**Point defects in crystals that contain cadmium: outward shift of the neighbours and maximum shift of a host atom**

This table lists the outward shift of the neighbours and maximum shift of a host atom of 11 point defects in crystals that contain cadmium. We calculate all values with LDA in VASP.

| crystal | crystal structure | defect | mean outward shift of neighbours (Å) | max. shift of a host atom (Å) |
|---|---|---|---|---|
| Cd5HgTe6 | P3m1 | Te-on-Cd antisite (site 2 of 5), cell of 36 atoms | 0.2 | 0.418 |
| MgZn2CdO4 | P3m1 | Zn-on-Cd antisite, cell of 32 atoms | -0.2 | 0.234 |
| Li4Mg3Cd | R-3m | Li vacancy (next to 1 Cd, 6 Li and 7 Mg), cell of 31 atoms | 0.0 | 0.198 |
| CdTe | zinc blende | Cd-on-Te antisite, cell of 32 atoms | 0.0 | 0.011 |
| MgZnCdHgTe4 | I-4 | Cd vacancy, cell of 31 atoms | -0.3 | 0.317 |
| Mg3Zn2CdO6 | P3m1 | Zn vacancy (site 1 of 2), cell of 35 atoms | 0.3 | 0.339 |
| Mg2ZnCdO4 | P3m1 | Cd vacancy, cell of 31 atoms | 0.1 | 0.253 |
| Mg4CdCuO6 | P2/m | O vacancy (site 3 of 4), cell of 23 atoms | 0.1 | 0.177 |
| Zn5CdTe3S3 | P3m1 | Te vacancy (next to 4 Zn), cell of 35 atoms | -0.4 | 0.665 |
| Lu2CdS4 | spinel | Cd-on-S antisite, cell of 28 atoms | 0.2 | 0.490 |
| ZnCd3S4 | P3m1 | Cd vacancy (site 2 of 3), −2.4% biaxial strain in the (0001) plane, cell of 31 atoms | -0.3 | 0.262 |

The Te vacancy in Zn5CdTe3S3 shows the smallest outward shift of the neighbours (-0.4 Å), while the Zn vacancy in Mg3Zn2CdO6 shows the largest (0.3 Å). Across these crystals, the outward shift of the neighbours and the maximum shift of a host atom do not relate in any obvious pattern. For the 6 crystals that contain zinc, the outward shift of the neighbours averages -0.1 Å, compared with 0.1 Å for the rest.